This table contains 7 crystals of three elements. Their maximum zone-centre phonon frequency without LO shift and elastic constant C13 were computed with PET-OMat-S in UPET 0.3.1.

| crystal | structure | max. phonon at Γ, no LO shift (cm⁻¹) | C13 (GPa) |
|---|---|---|---|
| GaCu6Bi | P-6m2 | 209 | 89.84 |
| CrAuS2 | P-3m1 | 266 | 71.32 |
| MnHgS2 | P-4m2 | 269 | 48.57 |
| Zr2FePd3 | R-3m | 309 | 106.32 |
| Co4NiSi10 | I4/m | 386 | 132.32 |
| Ta3NbAl8 | P3m1 | 547 | 87.49 |
| YGaN2 | P-6m2 | 599 | 76.83 |

No consistent connection is found here between maximum zone-centre phonon frequency without LO shift and elastic constant C13.